# Crystals of three elements compared by band gaps

This entry covers 13 crystals of three elements. Their band gaps come from PBE calculations run in Quantum ESPRESSO 7.5. The structures used here come from an earlier relaxation with PBEsol. The mean atomic mass needs no calculation, since the formula alone fixes it.

```
crystal    structure  band gap (eV)  mean atomic mass (u)
MgSiO3           R32           5.15                  20.1
LaLuO3        P2_1/m           4.01                  72.4
Ta2ZnO6           C2           3.94                  58.1
Hf3TiO8        I-42m           3.44                  59.3
NbAlO4          P2/c           3.28                  30.6
ZnBeSe2         P3m1           2.30                  58.1
Li2SnN2        P-3m1           2.10                  32.1
HfSnO4         P-4m2           1.97                  60.2
CoNi2Si6        Immm           0.00                  38.3
Mo2Si5C7         R3m           0.00                  29.7
Au7Pd2Sn3       P3m1           0.00                 162.3
In4N3F3           C2           0.00                  55.8
Mo3Si3C5          Cm           0.00                  39.3
```

Averaged over the 6 crystals that contain oxygen, the band gap is 3.63 eV. For the rest it is 0.63 eV. The band gap does not follow the mean atomic mass in any clear way here.